### Computed maximum atomic spin moment and work function for films that contain nickel

For 13 films that contain nickel, the maximum atomic spin moment and work function have been calculated with PBEsol, using Quantum ESPRESSO. The results are collected in the table below.

| crystal | crystal structure | film | max. spin moment of an atom (μB) | work function (eV) |
|---|---|---|---|---|
| Ni4AuPt(110) | – | 8 Å, Au at the surface | 0.7 | 5.2 |
| Ni2Pt(10-11) | P-3m1 | 4.3 Å | 0.9 | 5.3 |
| NiPt2(0001) | CdI2 type | 12.9 Å | 1.0 | 5.5 |
| Co3Ni(001) | – | 14 Å, Ni at the surface | 1.7 | 4.9 |
| Co2Ni(0001) | CdI2 type | 18.0 Å | 1.8 | 5.3 |
| AlFeCoNi(110) | P4mm | 4.1 Å | 2.8 | 4.8 |
| FeCoNi(100) | I4mm | 6.1 Å | 2.8 | 4.5 |
| Fe2Ni(110) | I4/mmm | 5.2 Å | 2.9 | 4.6 |
| MnFe2Ni3(001) | P2/m | 12.2 Å | 2.9 | 5.0 |
| Fe2CoNi(110) | P4/mmm | 4.1 Å | 2.9 | 4.9 |
| Fe2Co2NiPt(010) | Amm2 | 3.6 Å | 2.9 | 4.9 |
| FeNi(110) | P4/mmm | 14.0 Å | 2.9 | 4.7 |
| MnNi2Sn(110) | Heusler | 4.2 Å | 3.6 | 4.5 |

Where the work function is larger, the maximum atomic spin moment is usually smaller. MnFe2Ni3(001) and AlFeCoNi(110) form an exception: the larger work function belongs to MnFe2Ni3(001) (5.0 eV, compared with 4.8 eV), whereas its maximum atomic spin moment (2.9 μB) is larger than that of AlFeCoNi(110) (2.8 μB). Likewise, Fe2CoNi(110) has a larger work function than FeCoNi(100) (4.9 eV and 4.5 eV, respectively), while the maximum atomic spin moment of Fe2CoNi(110), 2.9 μB, is larger than the value of 2.8 μB found for FeCoNi(100). A distinction can be drawn between the 4 crystals that contain platinum, with a mean work function of 5.2 eV, and the rest, with 4.8 eV.